The table lists the density of states near the Fermi level, lattice parameter b, lattice parameter a and formation energy of 16 crystals of space group Immm that contain nitrogen, calculated with PBE in CP2K.

| crystal | DOS within 0.2 eV of the Fermi level (states/eV per atom) | b (Å) | a (Å) | formation energy (eV/atom) |
|---|---|---|---|---|
| Hf2Ti3N5 | 0.4 | 4.380 | 3.1000 | -1.837 |
| Zr2HfN3 | 0.3 | 4.578 | 3.2348 | -1.803 |
| HfTi2N3 | 0.4 | 4.353 | 3.0884 | -1.771 |
| Zr2Ti3N5 | 0.4 | 4.422 | 3.1023 | -1.768 |
| ZrTi4N5 | 0.4 | 4.342 | 3.0562 | -1.752 |
| Zr2HfCN2 | 0.3 | 4.620 | 3.2650 | -1.604 |
| Ti3Nb2N5 | 0.4 | 4.314 | 3.0264 | -1.509 |
| ZrHf2Nb2N5 | 0.5 | 4.496 | 3.1776 | -1.496 |
| Ti2NbCN2 | 0.4 | 4.333 | 3.0573 | -1.347 |
| HfNb2N3 | 0.3 | 4.427 | 3.1362 | -1.317 |
| Ti2MoN3 | 0.5 | 4.279 | 2.9975 | -1.275 |
| Ti3Mo2N5 | 0.4 | 4.237 | 3.0079 | -1.159 |
| Hf2Nb2WN5 | 0.4 | 4.442 | 3.1419 | -1.109 |
| Hf2Nb2SiN5 | 0.4 | 4.423 | 3.0118 | -1.042 |
| TaNb2CN2 | 0.4 | 4.430 | 3.1414 | -0.896 |
| HfMo2N3 | 0.5 | 4.360 | 3.0790 | -0.736 |

At 3.2650 Å, the lattice parameter a of Zr2HfCN2 is the largest in the set. That of Ti2MoN3, 2.9975 Å, is the smallest. The lattice parameter b and the lattice parameter a generally rise together across the table. The tendency does not hold for Hf2Nb2SiN5 and HfTi2N3. The lattice parameter b of Hf2Nb2SiN5 is larger, 4.423 Å against 4.353 Å, but its lattice parameter a, 3.0118 Å, is smaller than that of HfTi2N3, 3.0884 Å. For the 5 crystals that contain zirconium, the mean lattice parameter a is 3.1672 Å. For the remaining crystals it is 3.0716 Å.